## Net spin moment per atom, density of states near the Fermi level, Fermi velocity and volume per atom across crystals that contain palladium

Calculations with WC in SIESTA gave the net spin moment per atom, density of states near the Fermi level, Fermi velocity and volume per atom listed here. The table holds 7 crystals that contain palladium.

| crystal | structure | net moment per atom (μB) | DOS within 0.2 eV of the Fermi level (states/eV per atom) | mean Fermi velocity (×10⁵ m/s) | volume per atom (Å³) |
|---|---|---|---|---|---|
| NiPd | R-3m | 0.5 | 1.59 | 2.9 | 12.797 |
| VPd3 | I4/mmm | 0.2 | 0.81 | 3.0 | 14.081 |
| MnFePd2 | I-4m2 | 0.1 | 0.67 | 3.1 | 13.619 |
| FeCoNiPd | P2/m | 1.4 | 0.91 | 3.2 | 11.889 |
| FeCoNiPd | Pmmm | 1.4 | 0.77 | 3.5 | 11.850 |
| FePd3 | Pmmm | 1.0 | 0.71 | 3.9 | 14.027 |
| FePd | P4/mmm | 1.7 | 0.65 | 4.9 | 13.336 |

Compare Fermi velocity and net spin moment per atom. In most cases, the crystal with the higher Fermi velocity also has the larger net spin moment per atom. The tendency does not hold for MnFePd2 and NiPd. The Fermi velocity is 3.1 ×10⁵ m/s for MnFePd2 and 2.9 ×10⁵ m/s for NiPd. The net spin moment per atom is 0.1 μB for MnFePd2 and 0.5 μB for NiPd, so smaller for MnFePd2. The net spin moment per atom ranges from 0.1 μB for MnFePd2 to 1.7 μB for FePd.